Listed below are 8 films with (100) faces with their electron affinity, ionisation energy and band gap, as calculated with LDA in VASP 6.6.1. The geometries used here came from an earlier relaxation with r2SCAN.

```
crystal      crystal structure    film  electron affinity (eV)  ionisation energy (eV)  band gap (eV)
CaSO4(100)                Cmcm  10.5 Å                     2.2                   7.729           5.58
SiO2(100)               rutile   6.3 Å                     4.3                   9.037           4.69
CO2(100)              P4_12_12   8.1 Å                     3.9                   8.639           4.69
YOF(100)                P4/nmm   9.5 Å                     1.5                   5.221           3.69
HfSnO4(100)               Cmmm   6.8 Å                     6.3                   8.003           1.75
ThSeO(100)              P4/nmm  10.0 Å                     3.2                   4.572           1.37
ZrS2(100)               Pca2_1  12.8 Å                     3.4                   4.540           1.14
NbCrO4(100)              I-4m2   7.7 Å                     5.0                   5.124           0.16
```

SiO2(100) showed the highest ionisation energy in the table (9.037 eV), while the lowest ionisation energy, 4.540 eV, was found for ZrS2(100). Crystals with a higher ionisation energy tended to have a larger band gap as well. The tendency did not hold for SiO2(100) and CaSO4(100). With a higher ionisation energy (9.037 eV against 7.729 eV), SiO2(100) nevertheless had the smaller band gap of the two (4.69 eV against 5.58 eV). Although the ionisation energy of YOF(100) (5.221 eV) was close to that of NbCrO4(100) (5.124 eV), the band gap differed markedly between them, 3.69 eV against 0.16 eV.